For 8 crystals of space group P4_2/nmc I calculated the lattice parameter a and elastic constant C33 with rVV10, using the unnamed plane-wave code, and the following table sets out the results.

```
crystal	a (Å)	C33 (GPa)
HgI2	4.48	20
CdI2	4.43	19
MgI2	4.35	19
ZnI2	4.20	22
CuI2	4.02	25
SnS2	3.83	29
GeS2	3.54	32
SiS2	3.40	33
```

Of the crystals in the table, HgI2 has the largest lattice parameter a (4.48 Å) and SiS2 the smallest (3.40 Å). On the whole, crystals with a larger lattice parameter a have a lower elastic constant C33, though the rule is not strict. Compare HgI2 and MgI2. The lattice parameter a is 4.48 Å for HgI2 and 4.35 Å for MgI2, the elastic constant C33 20 GPa and 19 GPa. Here the crystal with the larger lattice parameter a has the higher elastic constant C33, contrary to the trend. Consider SiS2 3.40 Å, GeS2 3.54 Å, SnS2 3.83 Å. Each step replaces an element by the next one down the same group, and each step raises the lattice parameter a.